Gap between filled and empty levels and maximum atomic spin moment for a set of point defects in crystals that contain aluminium

The table below lists the gap between filled and empty levels and maximum atomic spin moment of 8 point defects in crystals that contain aluminium, calculated with PBE+D3 in CP2K. Prior to these calculations, the geometries were relaxed using another method, PBE.

| crystal | crystal structure | defect | gap between filled and empty levels (eV) | max. spin moment of an atom (μB) |
|---|---|---|---|---|
| LiAlO2 | P4_12_12 | 6.25% N | 1.18 | 0.916 |
| AlIn2N3 | P3m1 | In vacancy (site 2 of 4), cell of 35 atoms | 0.04 | 0.818 |
| Al2TeSe | – | Bi-doped, sheet, cell of 48 atoms | 0.35 | 0.523 |
| AlAs | wurtzite | As interstitial, cell of 49 atoms | 0.12 | 0.293 |
| CaLaAlO4 | I4mm | Ca vacancy, cell of 34 atoms | 0.00 | 0.198 |
| Al2GaInO6 | R3 | Cd-doped, cell of 40 atoms | 0.00 | 0.122 |
| AlBPN | P3m1 | B-on-P antisite, −1% biaxial strain in the (0001) plane, cell of 36 atoms | 0.00 | 0.015 |
| Al2Ga4P3N3 | P3m1 | P-on-Ga antisite (site 2 of 4), cell of 36 atoms | 0.00 | 0.000 |

A larger maximum atomic spin moment mostly goes together with a larger gap between filled and empty levels in this table. An exception is found for the In vacancy in AlIn2N3 and Bi-doped Al2TeSe: the In vacancy in AlIn2N3 has the larger maximum atomic spin moment of the two (0.818 μB against 0.523 μB), yet its gap between filled and empty levels is smaller (0.04 eV against 0.35 eV).